The volume per atom and density of crystals that contain gallium

The values in the table below are the volume per atom and density of 6 crystals that contain gallium, calculated with PBE using the unnamed plane-wave code.

| crystal | volume per atom (Å³) | density (g/cm³) |
|---|---|---|
| Ga5N (F-43m) | 23.61 | 4.3 |
| GaCo (rock salt) | 13.83 | 7.7 |
| TiGa3Se2 (P4/mmm) | 24.54 | 4.7 |
| GaIr5 (P4/mmm) | 14.46 | 19.7 |
| Ga2B (P6/mmm) | 14.60 | 5.7 |
| GaAg2P (P4/mmm) | 18.61 | 7.1 |

Of all the crystals in the table, GaIr5 has the highest density, at 19.7 g/cm³, while Ga5N has the lowest, at 4.3 g/cm³. The density and the volume per atom broadly run against each other here, so that a higher density usually comes with a smaller volume per atom. TiGa3Se2 and Ga5N go against the trend. With a density of 4.7 g/cm³, TiGa3Se2 lies above Ga5N at 4.3 g/cm³, while its volume per atom is larger, at 24.54 Å³ against 23.61 Å³. The higher density of TiGa3Se2 compared with Ga5N, despite its larger volume per atom, comes down to atomic mass. Its atoms weigh 69.16 u on average, against 60.44 u for Ga5N, and since density is mean atomic mass over volume per atom, that is the whole explanation.